**Table of densities of states near the Fermi level for crystals of three elements**

The densities of states near the Fermi level of 11 crystals of three elements were obtained from PBE calculations run in CP2K, and the results are tabulated here. The geometries used here came from an earlier relaxation with PBEsol. The mean atomic mass was obtained from the formula of each crystal, not from the calculations.

```
crystal            DOS within 0.2 eV of the Fermi level (states/eV per atom)  mean atomic mass (u)
Al4CoCu (P4/mmm)                                                        0.49                    38
V6PN2 (P-31m)                                                           0.71                    41
ScCo2Si2 (I4/mmm)                                                       0.50                    44
NiPdB2 (Pmn2_1)                                                         0.38                    47
Al3CuAg (P3m1)                                                          0.28                    50
TaVS5 (I4mm)                                                            0.57                    56
GaIn3P4 (I422)                                                          0.53                    67
TiPtSi2 (Pmn2_1)                                                        0.42                    75
Hf2Al3Cu (Cm)                                                           0.36                    84
Cd2PbS3 (Cmmm)                                                          0.10                    88
CrWSe6 (P4/mmm)                                                         0.95                    89
```

No clear relation between the density of states near the Fermi level and the mean atomic mass was seen in this table. No crystal in the table had a density of states near the Fermi level above that of CrWSe6, which was 0.95 states/eV per atom, or below that of Cd2PbS3, which was 0.10 states/eV per atom.